We begin with a table of 8 sheets that contain sulfur. It shows the mean nearest-neighbour distance and effective electron mass of each crystal, calculated in VASP 6.6.1 with rev-vdW-DF2.

```
crystal	form	mean nearest-neighbour distance (Å)	electron mass (mₑ)
WS2	5 layers	2.416	0.564
ZnSnS2	single layer	2.439	0.562
WMoTe2S2	3 layers	2.513	0.506
ZrS2	2 layers	2.566	0.501
SnS2	5 layers	2.594	0.390
GaInSeS	2 layers	2.467	0.342
GaIn3Se3S	2 layers	2.561	0.169
In6Se5S	2 layers	2.639	0.156
```

The mean nearest-neighbour distance ranges from 2.416 Å for WS2 to 2.639 Å for In6Se5S. When we compare mean nearest-neighbour distance and effective electron mass, we find that they tend to move in opposite directions: a larger mean nearest-neighbour distance mostly goes with a smaller effective electron mass. The trend does not hold for ZrS2 and GaInSeS. Although the mean nearest-neighbour distance of ZrS2 is larger (2.566 Å compared with 2.467 Å), its effective electron mass of 0.501 mₑ is larger than the 0.342 mₑ of GaInSeS. One more exception can be observed. Here SnS2 shows a larger mean nearest-neighbour distance than GaIn3Se3S, with 2.594 Å against 2.561 Å, while the effective electron mass of SnS2 (0.390 mₑ) is larger than that of GaIn3Se3S (0.169 mₑ). A similar mean nearest-neighbour distance does not imply a similar effective electron mass, as ZrS2 (2.566 Å, 0.501 mₑ) and GaIn3Se3S (2.561 Å, 0.169 mₑ) show.